**Point defects in crystals that contain sulfur compared by maximum shift of a host atom and outward shift of the neighbours**

We calculated the maximum shift of a host atom and outward shift of the neighbours of 16 point defects in crystals that contain sulfur with PET-OMat-S+D3(BJ), using UPET 0.3.1, and list them in the table.

| crystal | crystal structure | defect | max. shift of a host atom (Å) | mean outward shift of neighbours (Å) |
|---|---|---|---|---|
| MgCd4Te4S | Cm | Cd vacancy (site 4 of 4), cell of 29 atoms | 0.440 | −0.430 |
| Ga4SeS3 | P3m1 | S vacancy (site 2 of 3), cell of 31 atoms | 0.202 | −0.199 |
| SnSeS | P2_1/m | S-on-Sn antisite, cell of 24 atoms | 0.206 | −0.096 |
| GaIn3Se3S | P3m1 | In-on-Se antisite (site 3 of 3), cell of 32 atoms | 0.168 | −0.091 |
| Ga3InS4 | P3m1 | Ga vacancy (site 2 of 3), cell of 31 atoms | 0.640 | −0.053 |
| Mg3CdS4 | Pm-3m | S vacancy (next to 6 Mg), cell of 31 atoms | 0.043 | −0.043 |
| LiNbS2 | P6_3/mmc | Li-on-Nb antisite, cell of 32 atoms | 0.088 | −0.006 |
| W2Mo2SeS7 | P3m1 | Mo vacancy (site 1 of 2), cell of 35 atoms | 0.076 | −0.002 |
| LuHS | P4/nmm | S vacancy, cell of 23 atoms | 0.137 | 0.006 |
| W2MoSe2S4 | Cm | Se-on-S antisite (site 1 of 4), cell of 27 atoms | 0.030 | 0.011 |
| Zn3CdTe2SeS | Cm | Se-on-Cd antisite, cell of 32 atoms | 0.321 | 0.035 |
| Cd4TeSeS2 | Pm | Te-on-Cd antisite (next to 1 S, 1 Se and 2 Te), cell of 32 atoms | 0.532 | 0.055 |
| PtSnS4 | P2/m | S-on-Pt antisite, cell of 24 atoms | 0.364 | 0.093 |
| Sn2SeS3 | – | Sn-on-Se antisite, sheet, cell of 36 atoms | 0.693 | 0.121 |
| ZnS | zinc blende | Zn-on-S antisite, cell of 32 atoms | 0.131 | 0.131 |
| ZrHfS4 | P-3m1 | S vacancy (site 4 of 4), cell of 35 atoms | 0.255 | 0.237 |

The largest maximum shift of a host atom belongs to the Sn-on-Se antisite in Sn2SeS3 (0.693 Å) and the smallest to the Se-on-S antisite in W2MoSe2S4 (0.030 Å). In this table, the outward shift of the neighbours and the maximum shift of a host atom show no clear relation to each other. If we separate the 3 crystals that contain tellurium from the rest, their mean maximum shift of a host atom is 0.431 Å, compared with 0.233 Å for the rest.